The table holds the Poisson's ratio, bulk modulus and longitudinal speed of sound of 14 crystals of space group P-43m. All values are my own calculations with PET-MAD-S 1.6, run in UPET 0.3.1.

| crystal | Poisson's ratio | bulk modulus (GPa) | longitudinal speed of sound (km/s) |
|---|---|---|---|
| Cu4I3Br | 0.3621 | 47.1 | 3.41 |
| GaIn3Sb4 | 0.2868 | 43.6 | 3.60 |
| K4SnS4 | 0.2621 | 19.7 | 3.77 |
| In4SbP3 | 0.3026 | 58.5 | 4.32 |
| MgZn3Se4 | 0.3030 | 57.3 | 4.41 |
| Sr4H7F | 0.1786 | 39.1 | 5.08 |
| Sr4H3F5 | 0.2600 | 58.8 | 5.19 |
| Ga4SbP3 | 0.2393 | 68.9 | 5.25 |
| LiBF4 | 0.2885 | 44.1 | 5.25 |
| AlGa3P4 | 0.2431 | 78.7 | 6.25 |
| Ga4AsN3 | 0.2571 | 138.4 | 6.44 |
| Al4SbP3 | 0.2517 | 68.5 | 6.44 |
| YGa3N4 | 0.3201 | 158.8 | 6.57 |
| Mg4TiN4 | 0.2367 | 129.6 | 8.93 |

Of all entries, YGa3N4 comes out with the highest bulk modulus (158.8 GPa), while K4SnS4 has the lowest (19.7 GPa). There is a tendency for the bulk modulus to be higher in crystals whose longitudinal speed of sound is higher, but it does not hold for every pair. Sr4H7F does not fit this: its longitudinal speed of sound is higher than that of Cu4I3Br (5.08 km/s against 3.41 km/s), yet its bulk modulus is lower (39.1 GPa against 47.1 GPa). The bulk modulus along Al4SbP3 68.5 GPa, Ga4SbP3 68.9 GPa, In4SbP3 58.5 GPa goes up at some steps and down at others.